The table lists density of states near the Fermi level and formation energy for 11 crystals that contain sulfur. All values were calculated at the PBE level with GPAW.

| crystal | structure | DOS within 0.2 eV of the Fermi level (states/eV per atom) | formation energy (eV/atom) |
|---|---|---|---|
| CaCuSO | Cmcm | 0.6 | -1.335 |
| NbInS2O2 | Cmmm | 0.3 | -1.316 |
| Ta2S5 | Cmmm | 0.5 | -0.643 |
| GaCuS2 | Pmn2_1 | 0.0 | -0.515 |
| Cd4Te2SeS | P4/mmm | 0.3 | -0.331 |
| Ni2SeS | P-6m2 | 0.7 | -0.236 |
| CdCu3Se2S2 | P3m1 | 0.8 | -0.229 |
| GaCuTeS | Pm | 0.7 | -0.182 |
| Sn2SN | P4/mmm | 0.6 | 0.440 |
| Cd3CS | Pmmm | 0.1 | 0.448 |
| Cu3CS | Amm2 | 0.5 | 0.542 |

The density of states near the Fermi level does not follow the formation energy in any obvious way. Of all entries, Cu3CS has the highest formation energy, 0.542 eV/atom. CaCuSO has the lowest one, -1.335 eV/atom. Sn2SN has a formation energy of 0.440 eV/atom and Cd3CS one of 0.448 eV/atom. Their density of states near the Fermi level values, 0.6 states/eV per atom and 0.1 states/eV per atom, lie well apart.